**Computed density, bulk modulus and elastic constant C13 in a set of crystals of space group P6_3/mmc**

Calculations with SevenNet-l3i5 in SevenNet gave the density, bulk modulus and elastic constant C13 of 10 crystals of space group P6_3/mmc, which are collected in the table.

```
crystal   density (g/cm³)  bulk modulus (GPa)  C13 (GPa)
NiPtGe             13.272               182.3        148
InCoAu             12.397               128.6         81
Ta2Al3Rh            9.702               164.1        119
Ta3Al3C5            9.141               208.4        135
Mo3SiC2             7.772               232.4        221
Zr4AlN3             6.216               188.7        135
SiGe3C2             5.649               124.0         77
NaCuAs              4.311                42.3         18
NaLiSe2             3.415                22.0         10
NaLiS2              2.000                21.7          5
```

Of all entries, NiPtGe has the highest density (13.272 g/cm³) and NaLiS2 the lowest (2.000 g/cm³). As a tendency, the crystals whose density is higher also show a higher elastic constant C13.

InCoAu and Mo3SiC2 do not follow the tendency. The density is 12.397 g/cm³ for InCoAu and 7.772 g/cm³ for Mo3SiC2, so higher for InCoAu, while the elastic constant C13 of InCoAu (81 GPa) is lower than that of Mo3SiC2 (221 GPa). The 3 crystals that contain sodium have a mean density of 3.242 g/cm³. The others have a mean of 9.164 g/cm³.